## Volume per atom, density and band gap of crystals that contain barium

With r2SCAN+D3(BJ)-ATM in the unnamed plane-wave code, the volume per atom, density and band gap were calculated for 11 crystals that contain barium. The results are listed in the table. It cannot be concluded from calculations of this kind that every crystal listed can be made. Some of them exist only on paper.

| crystal | structure | volume per atom (Å³) | density (g/cm³) | band gap (eV) |
|---|---|---|---|---|
| Ba3TaNbO8 | R3m | 17.284 | 6.014 | 5.290 |
| BaCaHf2O6 | I-42m | 13.639 | 7.675 | 4.710 |
| BaSrZrHfO6 | F-43m | 14.346 | 6.837 | 4.035 |
| BaSrZrHfO6 | P4_2/mmc | 14.346 | 6.837 | 4.028 |
| BaSrZrHfO6 | Pmmm | 14.337 | 6.841 | 4.010 |
| Ba2ZrO4 | I4/mmm | 16.824 | 6.061 | 3.625 |
| BaSrO2 | P4/mmm | 19.204 | 5.554 | 2.590 |
| BaCaSn2O6 | I-42m | 13.252 | 6.401 | 2.463 |
| Ba3Ti2SnO9 | P4/mmm | 13.116 | 6.503 | 2.215 |
| BaSnS2 | P2_1/c | 29.007 | 4.582 | 2.017 |
| BaLi2GeSe4 | I-42m | 25.395 | 4.411 | 1.741 |

The density ranges from 4.411 g/cm³ for BaLi2GeSe4 to 7.675 g/cm³ for BaCaHf2O6. Crystals with a higher density mostly have a smaller volume per atom. This is a tendency, not a strict rule. One exception is BaSrZrHfO6 (Pmmm) compared with Ba3Ti2SnO9: BaSrZrHfO6 (Pmmm) has the higher density of the two (6.841 g/cm³ against 6.503 g/cm³), yet its volume per atom is larger (14.337 Å³ against 13.116 Å³). For BaSrZrHfO6 (Pmmm), more volume is taken up per atom than for Ba3Ti2SnO9. Its atoms are heavier on average, with 59 u against 51 u. Because density is mean atomic mass divided by volume per atom, this higher mass makes BaSrZrHfO6 (Pmmm) the denser of the two. The tendency is likewise broken by BaSrZrHfO6 (F-43m) and BaCaSn2O6. For BaSrZrHfO6 (F-43m), a density of 6.837 g/cm³ is obtained. For BaCaSn2O6, 6.401 g/cm³ is obtained. So BaSrZrHfO6 (F-43m) has the higher density. Its volume per atom of 14.346 Å³ is still larger than that of BaCaSn2O6 (13.252 Å³). The higher density of BaSrZrHfO6 (F-43m) is explained by atomic mass alone. Its atoms have a mean mass of 59 u, while those of BaCaSn2O6 have 51 u. This outweighs the larger volume per atom of BaSrZrHfO6 (F-43m), since density is mean atomic mass over volume per atom.